Below are 7 sheets that contain tellurium with their ionisation energy and electron affinity, all computed with AM05 using SIESTA 5.4.2.

```
crystal      ionisation energy (eV)  electron affinity (eV)
GaIn5Te4Se2                    5.33                   3.816
GaIn5Te6                       5.23                   3.730
GaBi2SbTe6                     4.92                   4.764
GaIn5Te2Se4                    5.53                   4.125
InTe                           5.30                   3.807
MoTe2                          4.79                   3.658
Bi3SbTe6                       5.22                   4.308
```

No pattern connecting electron affinity and ionisation energy emerges from this table. Mean electron affinity: 3.869 eV for the 4 crystals that contain indium, 4.243 eV for the remaining ones.